Degree of spin polarisation near the Fermi level and volume per atom of crystals of space group Fmmm

Listed below are 9 crystals of space group Fmmm with their degree of spin polarisation near the Fermi level and volume per atom, all calculated in VASP 6.6.1 with PBE.

| crystal | degree of spin polarisation (%) | volume per atom (Å³) |
|---|---|---|
| MnSnBi | 20.2 | 22.7 |
| SrCo2CO | 2.4 | 15.8 |
| Co2PbCO | 3.9 | 15.5 |
| Fe2Ru | 17.4 | 12.7 |
| TiTaN2O | 87.8 | 11.7 |
| Fe2Co | 41.3 | 11.5 |
| Fe4Co | 2.1 | 11.5 |
| CoPdB | 48.8 | 10.5 |
| MnFeB | 14.8 | 9.0 |

The largest volume per atom is found for MnSnBi and the smallest for MnFeB, with 22.7 Å³ and 9.0 Å³. No clear link between the volume per atom and the degree of spin polarisation near the Fermi level appears in these data. The 4 crystals that contain iron have a mean volume per atom of 11.2 Å³. The others average 15.2 Å³. The volume per atom hardly separates TiTaN2O from Fe2Co (11.7 Å³ against 11.5 Å³), while the degree of spin polarisation near the Fermi level does (87.8 % against 41.3 %). Volumes from PBE are usually slightly larger than measured ones, which makes the densities slightly too low.